### Table of distance to the site's neighbours, maximum gap near the Fermi level and change in volume per atom for point defects in crystals that contain yttrium

Listed are 11 point defects in crystals that contain yttrium with their distance to the site's neighbours, maximum gap near the Fermi level and change in volume per atom, each calculated with PBEsol in the unnamed plane-wave code.

```
crystal    crystal structure                      defect  mean distance to neighbours (Å)  max. gap near the Fermi level (eV)  change in volume (%)
LuYO2F2                  R3m  Se-doped, cell of 24 atoms                           3.1196                               4.183                22.763
LaLuY2O6                P3m1  Mg-doped, cell of 40 atoms                           2.4168                               3.865                -0.253
YGaO3                   Pnma   S-doped, cell of 40 atoms                           2.4015                               3.315                 3.291
YNbO4                   P2/c  Ti-doped, cell of 24 atoms                           2.3229                               3.051                -1.228
LaYTa2O8                  C2  Mo-doped, cell of 48 atoms                           1.8724                               2.646                -0.072
LuYGa2O6                Imm2                    8.33% Cl                           2.4934                               2.544                11.128
Y2C3N6                  C2/m                    8.33% As                           1.7938                               1.940                24.103
YBi2BrO4              P4/mmm   I-doped, cell of 32 atoms                           3.6731                               1.232                 1.687
YAl3In2N6               P3m1   O-doped, cell of 48 atoms                           2.2667                               0.943                -0.348
Y2ScInN4                  Cm                      25% Ba                           2.6150                               0.938                 6.746
Y2ScGaN4                 R3m  Sn-doped, cell of 32 atoms                           2.2461                               0.429                 1.113
```

No crystal in the table exceeds the change in volume per atom of Y2C3N6 with 8.33% As (24.103 %), and none falls below that of Ti-doped YNbO4 (-1.228 %). The distance to the site's neighbours does not follow the change in volume per atom in any clear way here.